We use UPET with PET-MAD-S 1.6 to calculate the transverse speed of sound and elastic constant C13 of 12 crystals that contain zirconium. The table shows the results.

| crystal | structure | transverse speed of sound (km/s) | C13 (GPa) |
|---|---|---|---|
| ZrNb3N4 | R-3m | 3.307 | 209 |
| ZrWMo4N6 | P3m1 | 4.158 | 207 |
| ZrHf4N5 | R-3m | 3.249 | 163 |
| Zr2VCN2 | P3m1 | 4.698 | 142 |
| ZrHfGe2O8 | I-4 | 3.709 | 138 |
| Zr2Si3GeN8 | R3m | 4.272 | 137 |
| ZrNbCN | P3m1 | 4.675 | 133 |
| Zr3NbB8 | P6/mmm | 5.516 | 119 |
| ZrHf2Ti2N5 | I4/mmm | 3.841 | 96 |
| Zr2Ge2PBr | P4mm | 3.154 | 69 |
| Zr10AlGaSi6 | P-31m | 3.594 | 64 |
| Zr10AlGaSb6 | P-31m | 2.790 | 56 |

For this set of crystals, knowing the elastic constant C13 tells us little about the transverse speed of sound. The highest elastic constant C13 we find is that of ZrNb3N4, 209 GPa, and the lowest elastic constant C13 is that of Zr10AlGaSb6, 56 GPa. The mean elastic constant C13 is 155 GPa for the 7 crystals that contain nitrogen, compared with 89 GPa for the rest of the table.